### Minimum direct gap, formation energy and effective hole mass for crystals that contain sulfur

The table lists 7 crystals that contain sulfur with their minimum direct gap, formation energy and effective hole mass, calculated with PBE in VASP.

| crystal | minimum direct gap (eV) | formation energy (eV/atom) | hole mass (mₑ) |
|---|---|---|---|
| AuBS2 (I-42d) | 1.5 | -0.06 | 0.7 |
| ZnSn2SeS2 (P3m1) | 1.7 | -0.42 | 0.9 |
| ZnSn2S3 (P3m1) | 1.5 | -0.43 | 0.5 |
| ZnSn5Se5S (Pm) | 1.0 | -0.43 | 0.7 |
| Mg2ZnCdS4 (P4mm) | 1.3 | -0.93 | 0.5 |
| NaLiS (half-Heusler) | 3.1 | -1.14 | 0.9 |
| La4S3N2 (Pnnm) | 1.7 | -1.95 | 1.3 |

Crystals with a larger minimum direct gap mostly have a larger effective hole mass as well. ZnSn2S3 and ZnSn5Se5S run against this. ZnSn2S3 has the larger minimum direct gap (1.5 eV against 1.0 eV), but its effective hole mass, 0.5 mₑ, is smaller than the 0.7 mₑ of ZnSn5Se5S.